For 9 films with (010) faces that contain silicon, I computed the density of states near the Fermi level and mean nearest-neighbour distance with the unnamed code at the r2SCAN level, and the results are collected in the following table.

```
crystal,crystal structure,film,DOS within 0.2 eV of the Fermi level (states/eV per atom),mean nearest-neighbour distance (Å)
TiSi(010),Cmmm,4.1 Å,0.398,2.614
TiVSi4(010),Amm2,7.0 Å,0.447,2.437
HfTiSi4(010),Amm2,3.6 Å,0.705,2.417
Ba5CaAl4Si4(010),–,"10 Å, Ca at the surface",0.589,2.865
Zr2SiC(010),Pmc2_1,15.1 Å,0.370,2.354
CoNiSiGe(010),Pmn2_1,15.8 Å,0.529,2.291
TiTaSi4(010),Amm2,3.5 Å,0.733,2.443
CoNiSi2(010),Pmc2_1,23.0 Å,0.341,2.246
Ti2SiC(010),Pmc2_1,4.7 Å,0.838,2.185
```

The mean nearest-neighbour distance does not follow the density of states near the Fermi level in any evident way here. At 2.865 Å, the mean nearest-neighbour distance of Ba5CaAl4Si4(010) is the largest in the set. The smallest mean nearest-neighbour distance belongs to Ti2SiC(010), with 2.185 Å.